This table lists the ionisation energy, minimum direct gap and mean nearest-neighbour distance of 8 films with (110) faces, which I calculated with PBE in Quantum ESPRESSO 7.5.

\begin{tabular}{lrrrrr}
\hline
crystal & crystal structure & film & ionisation energy (eV) & minimum direct gap (eV) & mean nearest-neighbour distance (Å) \\
\hline
CaSe(110) & rock salt & 10.5 Å & 4.3 & 1.715 & 2.91 \\
SnS2(110) & Fd-3m & 7.9 Å & 6.0 & 0.965 & 2.54 \\
TaAlO4(110) & I4\_1md & 9.2 Å & 7.9 & 3.074 & 1.88 \\
PbSe(110) & rock salt & 8.8 Å & 4.7 & 1.223 & 2.88 \\
CdSe(110) & zinc blende & 8.8 Å & 5.7 & 1.326 & 2.63 \\
TiSiO4(110) & I4\_1md & 8.8 Å & 7.7 & 2.317 & 1.76 \\
InBi(110) & zinc blende & 9.7 Å & 4.2 & 0.169 & 2.95 \\
SiGeO4(110) & C222\_1 & 10.2 Å & 8.3 & 4.079 & 1.67 \\
\hline
\end{tabular}

- The minimum direct gap is largest for SiGeO4(110), at 4.079 eV, and smallest for InBi(110), at 0.169 eV.
- As a rule, the ionisation energy is higher where the minimum direct gap is larger, though not in every case.
- Against this tendency, the ionisation energy of CaSe(110) (4.3 eV) is lower than that of SnS2(110) (6.0 eV), although CaSe(110) has a larger minimum direct gap (1.715 eV against 0.965 eV).
- For the 3 crystals that contain oxygen, the minimum direct gap averages 3.157 eV, against 1.080 eV for the remaining ones.